For 8 point defects in crystals that contain silicon, the defect formation energy and maximum shift of a host atom were obtained from PET-OMAD-S calculations in UPET and are collected in the following table.

| crystal | crystal structure | defect | defect formation energy (eV) | max. shift of a host atom (Å) |
|---|---|---|---|---|
| NbWMoSi6 | I4mm | Nb vacancy, cell of 35 atoms | 4.49 | 0.0 |
| MgIr2Si | Heusler | Mg-on-Si antisite, cell of 32 atoms | 0.12 | 0.1 |
| CoSi2 | fluorite | Co interstitial, cell of 25 atoms | 0.90 | 0.1 |
| TiCo2NiSi5 | Imm2 | Ti vacancy, cell of 35 atoms | 2.74 | 0.2 |
| TiTaSi4 | Amm2 | Ti-on-Si antisite (site 3 of 4), cell of 30 atoms | 0.57 | 0.2 |
| SiGe7Sn4 | P3m1 | Ge-on-Sn antisite (site 1 of 4), cell of 36 atoms | -0.09 | 0.2 |
| Si7Ge | I-42m | Ge vacancy, cell of 31 atoms | 3.36 | 0.3 |
| Si4GeSn5 | R3m | Ge interstitial, cell of 31 atoms | 1.42 | 2.9 |

For the crystals in the table, the defect formation energy gives no clear indication of the maximum shift of a host atom. The defect formation energy ranges from -0.09 eV for the Ge-on-Sn antisite in SiGe7Sn4 to 4.49 eV for the Nb vacancy in NbWMoSi6.

Neutral defects are assumed throughout, and the pure elements serve as the reservoir with which atoms are exchanged.